# Zinc-doped crystals that contain platinum: density of states near the Fermi level and substitution energy

This table covers 10 zinc-doped crystals that contain platinum. The density of states near the Fermi level and substitution energy shown for each were calculated with r2SCAN, with VASP as the code.

| crystal | crystal structure | defect | DOS within 0.4 eV of the Fermi level (states/eV per atom) | substitution energy (eV) |
|---|---|---|---|---|
| AlCuPt2 | P4/mmm | Zn-doped, cell of 32 atoms | 0.223 | 1.14 |
| LiMgPtSn | F-43m | Zn-doped, cell of 32 atoms | 0.239 | 0.70 |
| Ga3Pt5 | Cmmm | Zn-doped, cell of 32 atoms | 0.268 | -0.18 |
| Al2Pt | antifluorite | Zn-doped, cell of 24 atoms | 0.374 | 0.88 |
| In2Pt | antifluorite | Zn-doped, cell of 24 atoms | 0.395 | 0.47 |
| Mg2TaPt3 | P4/mmm | Zn-doped, cell of 24 atoms | 0.397 | 0.45 |
| Al3NiCuPt | R3m | Zn-doped, cell of 24 atoms | 0.485 | 0.70 |
| CaPt2 | cubic Laves | Zn-doped, cell of 24 atoms | 0.524 | 0.38 |
| HgPt3 | Cu3Au type | Zn-doped, cell of 32 atoms | 0.832 | -1.53 |
| Pt | fcc | Zn-doped, cell of 27 atoms | 1.299 | -1.62 |

There is a tendency for a higher density of states near the Fermi level to come with a lower substitution energy, with some exceptions. One exception is Zn-doped Al3NiCuPt compared with Zn-doped Ga3Pt5: Zn-doped Al3NiCuPt has the higher density of states near the Fermi level of the two (0.485 states/eV per atom against 0.268 states/eV per atom), yet its substitution energy is higher (0.70 eV against -0.18 eV).